Set: 9 crystals that contain tin. Quantities: heat capacity at 300 K, entropy at 298 K, Young's modulus and Debye temperature. Source: PET-OMAD-S calculations in UPET 0.3.1.

```
crystal       structure  isobaric heat capacity at 300 K (J/(K·mol of atoms))  entropy at 298 K (J/(K·mol of atoms))  Young's modulus (GPa)  elastic Debye temperature (K)
SnPb3        Cu3Au type                                                  26.8                                     62                     25                            102
Cd3SnTe4         P4/mmm                                                  25.5                                     51                     58                            193
SnSb          rock salt                                                  25.4                                     47                     70                            214
Sr6SnPbO2         Fm-3m                                                  24.4                                     40                     86                            282
MgAuSn     half-Heusler                                                  24.7                                     39                     81                            226
Nb6SnSb            Pm-3                                                  24.1                                     34                    179                            346
LiMgRhSn          F-43m                                                  23.1                                     30                    110                            335
Sc6InSnC2         Fm-3m                                                  21.8                                     26                    201                            526
Si7Sn              Amm2                                                  20.8                                     23                    106                            440
```

The Young's modulus is highest for Sc6InSnC2 and lowest for SnPb3. The two values are 201 GPa and 25 GPa. In most cases, where the Debye temperature is higher, the Young's modulus is higher. Si7Sn goes against this. Its Debye temperature is higher than that of Nb6SnSb (440 K against 346 K). Yet its Young's modulus is lower (106 GPa against 179 GPa).